# Crystals of space group C2/m: minimum direct gap and effective electron mass

For 8 crystals of space group C2/m we have calculated the minimum direct gap and effective electron mass with LDA, using SIESTA 5.4.2, and the results are collected in the following table. All crystal structures had first been relaxed with PBEsol, and the calculations were then carried out on those structures. The mean atomic mass listed in the table follows from the formula of each crystal and does not depend on the calculations.

| crystal | minimum direct gap (eV) | mean atomic mass (u) | electron mass (mₑ) |
|---|---|---|---|
| Y2Si2O7 | 4.78 | 31.45 | 0.53 |
| GaInO3 | 1.53 | 46.51 | 0.20 |
| NaLiS2 | 1.55 | 23.51 | 0.52 |
| CdSnO3 | 0.65 | 55.82 | 0.19 |
| Li2ScGaO4 | 3.80 | 24.07 | 0.47 |
| Si3GeO8 | 3.68 | 23.74 | 0.51 |
| Li3Al2GaO6 | 5.31 | 20.04 | 0.54 |
| Mg3Zn2O5 | 2.99 | 28.37 | 0.29 |

The table suggests that the minimum direct gap generally follows the effective electron mass: crystals whose effective electron mass is larger mostly have a minimum direct gap that is larger too. Looking closely, NaLiS2 and Li2ScGaO4 do not fit the pattern. The effective electron mass is 0.52 mₑ for NaLiS2 and 0.47 mₑ for Li2ScGaO4, while the minimum direct gap is 1.55 eV for NaLiS2 and 3.80 eV for Li2ScGaO4, so the minimum direct gap of NaLiS2 is smaller. In the table, Li3Al2GaO6 has the largest minimum direct gap and CdSnO3 the smallest, with values of 5.31 eV and 0.65 eV respectively.